## Calculated lattice thermal conductivity at 300 K and Poisson's ratio of crystals with the wurtzite structure

The table below holds 7 crystals with the wurtzite structure. Its columns give the lattice thermal conductivity at 300 K and Poisson's ratio. The values come from calculations with PBEsol in the unnamed code.

```
crystal  lattice thermal conductivity at 300 K (W/(m K))  Poisson's ratio
ZnO                                                47.97             0.37
CdSe                                                7.86             0.37
GaN                                               224.69             0.26
AlN                                               308.99             0.25
CdS                                                14.41             0.37
InN                                               123.87             0.32
CdO                                                13.51             0.43
```

Look at the lattice thermal conductivity at 300 K and the Poisson's ratio side by side. Where the lattice thermal conductivity at 300 K is higher, the Poisson's ratio is mostly lower. Compare CdO with CdSe. The lattice thermal conductivity at 300 K of CdO is higher, 13.51 W/(m K) against 7.86 W/(m K). But the Poisson's ratio of CdO is higher, 0.43 against 0.37.